This table holds density, elastic constant C12 and elastic constant C44 for 9 crystals that contain calcium. The calculations used LDA as implemented in VASP.

\begin{tabular}{lrrrr}
\hline
crystal & structure & density (g/cm³) & C12 (GPa) & C44 (GPa) \\
\hline
BaCa2Sb2 & P-3m1 & 4.19 & 28 & 26 \\
BaCa2As2 & P-3m1 & 3.93 & 34 & 32 \\
Ca2Pt3O8 & R-3m & 7.92 & 129 & 30 \\
Ca2ZrTiS2O4 & I4mm & 3.67 & 58 & 29 \\
CaBe2As2 & P-3m1 & 4.11 & 35 & 39 \\
BaCa2Bi2 & P-3m1 & 5.54 & 25 & 25 \\
CaLiBi & half-Heusler & 4.84 & 21 & 13 \\
Ca2TiSnO6 & P4/mmm & 4.79 & 153 & 82 \\
CaClF & P4/nmm & 3.30 & 43 & 41 \\
\hline
\end{tabular}

A higher elastic constant C12 tends to go with a higher elastic constant C44. Ca2Pt3O8 and CaBe2As2 break the trend. With 129 GPa, the elastic constant C12 of Ca2Pt3O8 is higher than the 35 GPa of CaBe2As2. The elastic constant C44 of Ca2Pt3O8 is lower, though: 30 GPa against 39 GPa. Replacing one element by the next in its group lowers the elastic constant C44 each time (BaCa2As2 32 GPa, BaCa2Sb2 26 GPa, BaCa2Bi2 25 GPa). For the 3 crystals that contain oxygen, the elastic constant C44 averages 47 GPa. The remaining crystals average 29 GPa. Ca2TiSnO6 has the highest elastic constant C44, at 82 GPa. CaLiBi has the lowest elastic constant C44, at 13 GPa.